Table of elastic constant C13 and transverse speed of sound for crystals that contain magnesium

For 8 crystals that contain magnesium, the elastic constant C13 and transverse speed of sound were calculated with SevenNet-l3i5. The program used was SevenNet 0.13.0. The table below shows the results.

```
crystal,C13 (GPa),transverse speed of sound (km/s)
MgZn3Se4 (P3m1),34,2.001
MgZn2Se3 (I-4m2),44,2.007
MgZn2S3 (P3m1),41,2.756
Mg2Hf3O8 (P6_3mc),72,2.841
MgZnSn2O6 (R3),79,3.083
Mg6Si2B (P-62m),45,3.476
MgO (P6_3mc),71,4.153
Mg4VO5 (I4/m),87,4.711
```

Of all crystals in the table, Mg4VO5 has the highest elastic constant C13 and MgZn3Se4 the lowest. The table shows a tendency for the elastic constant C13 to increase with the transverse speed of sound. Some crystals do not fit this tendency. Compare Mg6Si2B and Mg2Hf3O8. Mg6Si2B has the higher transverse speed of sound, 3.476 km/s against 2.841 km/s. Its elastic constant C13, however, is lower: 45 GPa against 72 GPa. MgO and MgZnSn2O6 break the tendency too. The transverse speed of sound of MgO is higher, at 4.153 km/s compared with 3.083 km/s for MgZnSn2O6, but its elastic constant C13 is lower, at 71 GPa compared with 79 GPa. If we take the 4 crystals that contain oxygen, their average elastic constant C13 is 77 GPa. The remaining crystals average 41 GPa.